**Computed density and volume per atom for crystals that contain antimony**

This table gathers density and volume per atom for 12 crystals that contain antimony. All of them came from SevenNet-0 calculations run in SevenNet.

| crystal | density (g/cm³) | volume per atom (Å³) |
|---|---|---|
| Ca2FeSbO6 (P4/mmm) | 4.7 | 12.487 |
| TaOsSb2O8 (I-4) | 7.8 | 13.241 |
| TaBi2SbO8 (Cm) | 8.3 | 14.160 |
| CsSbO3 (cubic perovskite) | 6.8 | 14.722 |
| Sr4RhSbO8 (C2/m) | 5.6 | 14.915 |
| VFeSb (half-Heusler) | 7.7 | 16.448 |
| TiGeSb (P4/nmm) | 7.0 | 19.073 |
| ScPtSb (half-Heusler) | 9.2 | 21.666 |
| Zn3SbAs (Pm-3m) | 5.7 | 22.974 |
| Zn4Sn4Sb2AsP5 (P1) | 4.9 | 25.547 |
| Ga5Sb2As3 (R3m) | 5.2 | 26.094 |
| La4BiSb (I4mm) | 7.3 | 33.653 |

Among these crystals, La4BiSb had the largest volume per atom, at 33.653 Å³, and Ca2FeSbO6 the smallest, at 12.487 Å³. Knowing the volume per atom of a crystal here said little about its density. Density equals the mean atomic mass divided by the volume per atom. With the mass in u and the volume in Å³, multiplying by 1.6605 gave the density in g/cm³. Averaged over the 5 crystals that contain oxygen, the volume per atom came to 13.905 Å³. For the others it was 23.636 Å³.